### Crystals that contain nitrogen: band gaps from calculations

What you see in the table are the band gaps of 8 crystals that contain nitrogen, calculated with HSE06 using the unnamed plane-wave code. We took the structures as relaxed with PBE and did not relax them again. The column with the mean atomic mass needs no calculation at all. You can read it off the formula.

| crystal | mean atomic mass (u) | band gap (eV) |
|---|---|---|
| ScAlN2 (R-3m) | 24.99 | 1.95 |
| Zr3Si3N8 (P-6) | 33.57 | 3.23 |
| Y3ScAl2N6 (C2) | 37.47 | 1.69 |
| ZnSnN2 (Pna2_1) | 53.03 | 1.22 |
| NbN (rock salt) | 53.46 | 0.00 |
| TaNb4N5 (I4/mmm) | 62.26 | 0.00 |
| TaNbN2 (P4/mmm) | 75.47 | 0.00 |
| Hf4AlN3 (P6_3/mmc) | 97.87 | 0.00 |

As a rough pattern, crystals with a higher mean atomic mass tend to have a smaller band gap, though not every pair follows it. Zr3Si3N8 and ScAlN2 go against the trend. Zr3Si3N8 has the higher mean atomic mass of the two (33.57 u versus 24.99 u), but its band gap of 3.23 eV is larger than the 1.95 eV we get for ScAlN2. Averaged over the 3 crystals that contain niobium, the band gap is 0.00 eV. Over the remaining crystals it is 1.62 eV.